This table contains calculated minimum direct gap, ionisation energy and electron affinity for 6 films with (11-20) faces that contain sulfur. Method: HSE06. Code: the unnamed code. The geometries were taken from a prior relaxation with r2SCAN.

```
crystal            crystal structure    film  minimum direct gap (eV)  ionisation energy (eV)  electron affinity (eV)
Hg3TeS2(11-20)                  P3m1   8.8 Å                     1.43                    5.75                   4.319
In4CdSb4S(11-20)                 R3m   6.8 Å                     1.12                    5.09                   4.141
HgGeS(11-20)                    P3m1   5.3 Å                     1.81                    5.71                   4.013
Zn3Hg2SeS4(11-20)                R3m   5.9 Å                     2.65                    6.50                   3.850
CuSiAsS(11-20)                   R3m   3.8 Å                     2.01                    5.83                   3.833
KYS2(11-20)                     R-3m  10.1 Å                     3.04                    5.04                   1.996
```

KYS2(11-20) has the largest minimum direct gap in the table, 3.04 eV. The smallest is that of In4CdSb4S(11-20), 1.12 eV. The table shows a broad inverse relation between minimum direct gap and electron affinity: a larger minimum direct gap usually accompanies a smaller electron affinity. Counter to this, Hg3TeS2(11-20) combines a larger minimum direct gap than In4CdSb4S(11-20) (1.43 eV against 1.12 eV) with a larger electron affinity (4.319 eV against 4.141 eV).